Here you will find 11 point defects in crystals that contain sulfur together with their change in volume per atom and distance to the site's neighbours. Every value comes from a rev-vdW-DF2 calculation run in CP2K 2026.2.

```
crystal     crystal structure                                                              defect  change in volume (%)  mean distance to neighbours (Å)
Ta3NbS8                  C2/m                                                             6.25% P                   0.3                           2.4679
ZrPtTeS3                 P3m1                                                            16.7% As                   0.6                           2.4967
KLuS2                    C2/m                   25% Hf, −1.5% biaxial strain in the (10-10) plane                  -2.1                           2.5981
ZrSnSe3S                 P3m1  As-doped, −1% biaxial strain in the (0001) plane, cell of 24 atoms                  -1.6                           2.7302
ZrHfS4                   P2/m   Cl-doped, +2% biaxial strain in the (100) plane, cell of 24 atoms                   0.4                           2.7336
Mo4Se7S                  P3m1                                                              25% Sb                   6.6                           2.7364
LiSbS2                   C2/c                   12.5% Sn, +0.5% biaxial strain in the (100) plane                  -0.5                           2.7839
TaTeS                   P-6m2                                                              25% Nb                   0.1                           2.8190
Pb5Se4S                  Immm                                                               25% P                  -3.6                           2.9876
Sn2Pb3Se4S                 Cm                                                            16.7% In                  -1.6                           3.0120
PbS                 rock salt                                          Br-doped, cell of 32 atoms                   1.5                           3.1914
```

Knowing the change in volume per atom of a crystal here tells you little about its distance to the site's neighbours. The largest change in volume per atom in this set belongs to Mo4Se7S with 25% Sb (6.6 %). The smallest belongs to Pb5Se4S with 25% P (-3.6 %).